Here we look at 14 crystals that contain tin. Their shear modulus, band gap and bulk modulus, given in the table, come from calculations with PBEsol carried out in VASP 6.6.1.

| crystal | structure | shear modulus (GPa) | band gap (eV) | bulk modulus (GPa) |
|---|---|---|---|---|
| Si3SnC4 | Amm2 | 144 | 0.764 | 194 |
| BaSrHfSnO6 | P4/nmm | 102 | 2.470 | 165 |
| ZrSnO4 | Cmmm | 91 | 2.120 | 199 |
| Na2SnTeO6 | R-3 | 71 | 1.271 | 140 |
| SnSiO4 | I-4m2 | 71 | 1.981 | 187 |
| Na2ZnSnO4 | C2/m | 60 | 1.648 | 109 |
| Zr3Sn | Pm-3n | 43 | 0.000 | 111 |
| BeSnAs2 | I-42d | 43 | 0.587 | 67 |
| Ge5Sn | I-4m2 | 39 | 0.000 | 61 |
| Si2Sn | Imma | 35 | 0.000 | 71 |
| SnPb4Te5 | I4/mmm | 28 | 0.405 | 45 |
| ZnSnTe2 | P4/mmm | 21 | 0.000 | 53 |
| Rb2HgSnTe4 | I-42m | 8 | 0.458 | 17 |
| Cs2SnBr3Cl3 | Fmm2 | 6 | 1.637 | 11 |

The bulk modulus and the shear modulus tend to rise together: where the bulk modulus is higher, the shear modulus is usually higher too. A case that runs against it is ZrSnO4, whose bulk modulus of 199 GPa exceeds the 194 GPa of Si3SnC4, while its shear modulus of 91 GPa is lower than the value for Si3SnC4, 144 GPa. The 5 crystals that contain oxygen have a mean bulk modulus of 160 GPa, while the others average 70 GPa. Of all the crystals in the table, ZrSnO4 has the highest bulk modulus, 199 GPa, and Cs2SnBr3Cl3 the lowest, 11 GPa.